In the table that follows, 9 crystals of space group Cmmm that contain silicon are listed together with their density of states near the Fermi level, density and lattice parameter a. These values were not measured but calculated, with LDA in SIESTA.

\begin{tabular}{lrrr}
\hline
crystal & DOS within 0.2 eV of the Fermi level (states/eV per atom) & density (g/cm³) & a (Å) \\
\hline
VSi & 0.715 & 5.31 & 3.212 \\
WSi & 0.552 & 12.53 & 3.216 \\
TaSi & 0.406 & 11.51 & 3.507 \\
HfTiSi2 & 0.482 & 7.69 & 3.709 \\
ZrTiSi2 & 0.534 & 5.20 & 3.723 \\
Ni2Pt3Si3Ge2 & 0.408 & 10.87 & 3.917 \\
WMoSi4 & 0.081 & 8.26 & 4.500 \\
NbMoSi4 & 0.283 & 6.10 & 4.542 \\
HfNbCo4Si4 & 0.472 & 8.25 & 5.117 \\
\hline
\end{tabular}

The density of states near the Fermi level ranged from 0.081 states/eV per atom for WMoSi4 to 0.715 states/eV per atom for VSi. As a tendency, the lattice parameter a decreased across the table as the density of states near the Fermi level increased. One exception was ZrTiSi2: its density of states near the Fermi level was higher than that of TaSi (0.534 states/eV per atom against 0.406 states/eV per atom), yet its lattice parameter a, 3.723 Å, was larger than the 3.507 Å of TaSi.